**Table of work function and density of states near the Fermi level for films that contain silicon**

For this exercise we computed the work function and density of states near the Fermi level of 10 films that contain silicon with vdW-DF2, using SIESTA, and collected the results in the following table. All calculations start from structures that were relaxed with PBEsol in a previous step.

```
crystal        crystal structure                     film  work function (eV)  DOS within 0.2 eV of the Fermi level (states/eV per atom)
NiPtSi2(110)                P4mm                    6.9 Å                4.93                                                       0.28
TiSi(100)                      –  10 Å, Si at the surface                2.92                                                       0.58
ZrCo2Si2(100)             I4/mmm                    3.7 Å                4.46                                                       0.89
TiSiGe(001)                 C2/c                    4.3 Å                3.81                                                       0.76
CoNiSi2(001)                P2_1                    4.4 Å                4.74                                                       0.52
NiPdSi2(010)              Pmn2_1                    5.4 Å                4.94                                                       0.65
TaSi2(0001)               P6_422                   13.1 Å                4.18                                                       0.65
TiWSi4(110)                 F222                    6.1 Å                4.26                                                       0.63
CoNiSiGe(010)             Pmc2_1                   11.7 Å                4.18                                                       0.36
NiSi(010)                   Pmmn                    6.5 Å                4.77                                                       0.38
```

As for the density of states near the Fermi level, the two ends of the range are marked by ZrCo2Si2(100) with 0.89 states/eV per atom and by NiPtSi2(110) with 0.28 states/eV per atom. Knowing the work function of a crystal here tells you little about its density of states near the Fermi level, since the two show no clear connection.